Table of formation energy and mean nearest-neighbour distance for crystals that contain carbon

For 11 crystals that contain carbon, the table shows the formation energy and mean nearest-neighbour distance. These were obtained from PET-OMat-S calculations in UPET. The mean atomic mass is not a result of the calculations. It follows from the formula.

| crystal | structure | formation energy (eV/atom) | mean atomic mass (u) | mean nearest-neighbour distance (Å) |
|---|---|---|---|---|
| TiNbC2 | R-3m | -0.733 | 41.2 | 2.2011 |
| TaNb3C4 | Pm-3m | -0.552 | 63.5 | 2.2491 |
| PdSiC | half-Heusler | 1.113 | 48.8 | 2.3630 |
| MgPbSeC | R3m | 0.551 | 80.6 | 2.3494 |
| Si6GeC | Cm | 0.163 | 31.6 | 2.1502 |
| Hf3V3Al6C10 | P-3m1 | -0.399 | 44.1 | 2.0751 |
| Si3Ge8C | Pm | 0.201 | 56.4 | 2.2940 |
| Ti4AlPbC2 | P-6m2 | -0.654 | 56.2 | 2.3418 |
| VMoC | P3m1 | -0.352 | 53.0 | 2.0561 |
| TiSiC2 | Pm | -0.111 | 25.0 | 1.9374 |
| LaNdB8C4 | I4/mmm | 0.010 | 29.8 | 1.7772 |

The table shows a link between the two properties. A larger mean nearest-neighbour distance mostly comes with a higher mean atomic mass. PdSiC does not fit the pattern when set beside TaNb3C4. Its mean nearest-neighbour distance is larger (2.3630 Å against 2.2491 Å). Its mean atomic mass is lower (48.8 u against 63.5 u). TiNbC2 is another exception. Its mean nearest-neighbour distance is larger than that of VMoC, at 2.2011 Å against 2.0561 Å. Yet its mean atomic mass is lower, at 41.2 u against 53.0 u. Of all crystals in the table, PdSiC has the largest mean nearest-neighbour distance, at 2.3630 Å. The smallest mean nearest-neighbour distance belongs to LaNdB8C4, at 1.7772 Å. Compare MgPbSeC with Ti4AlPbC2. Their values of mean nearest-neighbour distance are close, at 2.3494 Å and 2.3418 Å. Their values of mean atomic mass are not: 80.6 u and 56.2 u.